# Films with (010) faces and their calculated density of states near the Fermi level, mean nearest-neighbour distance and work function

Calculations with r2SCAN in the unnamed code give the density of states near the Fermi level, mean nearest-neighbour distance and work function listed below for 12 films with (010) faces.

| crystal | crystal structure | film | DOS within 0.2 eV of the Fermi level (states/eV per atom) | mean nearest-neighbour distance (Å) | work function (eV) |
|---|---|---|---|---|---|
| Ta2VC3(010) | Immm | 6.5 Å | 0.44 | 2.106 | 3.63 |
| Zr3TiRuW2Si2(010) | – | 12 Å, Ti at the surface | 0.80 | 2.570 | 3.67 |
| TiSiGe(010) | Fdd2 | 10.8 Å | 0.61 | 2.564 | 3.89 |
| TiNbO4(010) | – | 10 Å, O at the surface | 0.60 | 1.923 | 4.14 |
| TiNbSiGe(010) | Cm | 7.2 Å | 0.65 | 2.582 | 4.20 |
| PdPtSiGe(010) | Pmc2_1 | 18.3 Å | 0.32 | 2.445 | 4.22 |
| NiPdSiGe(010) | Pmc2_1 | 17.8 Å | 0.39 | 2.354 | 4.25 |
| Ti2SiC(010) | Pmc2_1 | 4.7 Å | 0.84 | 2.185 | 4.45 |
| TiVSi4(010) | Amm2 | 7.0 Å | 0.45 | 2.437 | 4.57 |
| CoNiGe2(010) | Pmn2_1 | 5.3 Å | 0.91 | 2.339 | 4.75 |
| WP2(010) | C2/m | 4.7 Å | 0.55 | 2.391 | 4.98 |
| Pb5S2O8(010) | – | 15 Å, S at the surface | 0.11 | 2.176 | 6.30 |

Knowing the density of states near the Fermi level of a crystal in this table gives no clear indication of its mean nearest-neighbour distance. The density of states near the Fermi level ranges from 0.11 states/eV per atom for Pb5S2O8(010) to 0.91 states/eV per atom for CoNiGe2(010).